**Mean nearest-neighbour distance, density of states near the Fermi level, density and bulk modulus of crystals of the CsCl type**

For 12 crystals of the CsCl type, the table gives the mean nearest-neighbour distance, density of states near the Fermi level, density and bulk modulus as calculated with optB88-vdW. The calculations were run in CP2K.

\begin{tabular}{lrrrr}
\hline
crystal & mean nearest-neighbour distance (Å) & DOS within 0.2 eV of the Fermi level (states/eV per atom) & density (g/cm³) & bulk modulus (GPa) \\
\hline
InNi & 2.7396 & 0.5 & 9.1 & 117 \\
ScAg & 2.9728 & 0.9 & 6.3 & 83 \\
YAg & 3.1472 & 0.7 & 6.8 & 71 \\
ZrZn & 2.8978 & 0.3 & 6.9 & 106 \\
YAl & 3.1234 & 0.4 & 4.1 & 64 \\
HfRu & 2.8024 & 0.2 & 13.7 & 200 \\
TiRu & 2.6647 & 0.3 & 8.5 & 220 \\
WMo & 2.7449 & 0.5 & 14.6 & 283 \\
YIn & 3.2557 & 0.5 & 6.4 & 60 \\
YZn & 3.0914 & 1.2 & 5.6 & 62 \\
LaAg & 3.3252 & 1.2 & 7.2 & 53 \\
AlPt & 2.6793 & 0.3 & 12.5 & 181 \\
\hline
\end{tabular}

Looking down the columns, the crystals with the larger mean nearest-neighbour distance usually have the lower bulk modulus. This does not hold for YAg and YZn. Although YAg has a larger mean nearest-neighbour distance, 3.1472 Å against 3.0914 Å, its bulk modulus of 71 GPa is higher than the 62 GPa of YZn. Compare InNi and WMo. Their mean nearest-neighbour distances are 2.7396 Å and 2.7449 Å, nearly equal, but their bulk moduli are 117 GPa and 283 GPa.